I calculated the band gaps of 10 crystals of space group Pm with SCAN. The program used was VASP 6.6.1. The results are collected in the table. The structures used here come from an earlier relaxation with PBE+D3(BJ). The mean atomic mass depends only on the chemical formula. It is therefore not a calculated property. We should keep one limit in mind. These calculations cannot tell whether each crystal can actually be made. Some are only known on paper.

\begin{tabular}{lrr}
\hline
crystal & mean atomic mass (u) & band gap (eV) \\
\hline
TiW2MoTe3Se4S & 103.5 & 0.0 \\
Mo4Te2Se3S3 & 81.0 & 0.6 \\
Sn2SeS3 & 68.8 & 1.2 \\
ZrSnSe2S2 & 72.0 & 0.0 \\
Hf2P3I3 & 103.8 & 0.3 \\
W2Mo2Se5S3 & 87.6 & 0.9 \\
Ti2WMoTe3Se4S & 92.2 & 0.0 \\
Ti3MoTe3Se4S & 80.9 & 0.0 \\
W3MoTe3Se4S & 114.9 & 0.8 \\
WMo3S8 & 60.7 & 0.0 \\
\hline
\end{tabular}

Compare Mo4Te2Se3S3 and Ti3MoTe3Se4S. Their mean atomic mass is almost the same, 81.0 u and 80.9 u. Their band gap is not, with 0.6 eV for Mo4Te2Se3S3 and 0.0 eV for Ti3MoTe3Se4S. In this table, the mean atomic mass and the band gap are not clearly related. The mean band gap differs between two groups. It is 0.0 eV for the 3 crystals that contain titanium. It is 0.5 eV for the others.